Let's look at 9 crystals that contain lanthanum. We use FLEUR MaX-R8.1 with PW91 to calculate their band gap and effective electron mass, and the table sums them up. Before these calculations, we relax the crystal structures with a different method, PBEsol.

```
crystal,band gap (eV),electron mass (mₑ)
LaLuAl2O6 (R32),4.939,1.8
LaLuO3 (P3m1),4.114,1.2
LaLuSc2O6 (R3),4.070,1.6
LaAlO3 (R-3c),4.059,0.9
Ba2LaSbO6 (C2/m),4.057,0.6
LaScAl2O6 (R32),3.772,2.1
LaAlO3 (cubic perovskite),3.579,0.6
LaSc2InO6 (R3),3.265,0.6
LaYAl2O6 (Fm-3m),3.165,0.5
```

LaLuAl2O6 has the largest band gap in the table, 4.939 eV, and LaYAl2O6 has the smallest, 3.165 eV. If we compare any two crystals, the one with the larger effective electron mass most often has the larger band gap as well. Take LaScAl2O6 and LaLuO3. The effective electron mass of LaScAl2O6 is larger, 2.1 mₑ against 1.2 mₑ, but its band gap, 3.772 eV, is smaller than that of LaLuO3, 4.114 eV. Among these crystals, 3 contain lutetium. Their band gap averages 4.374 eV, compared with 3.650 eV for the others.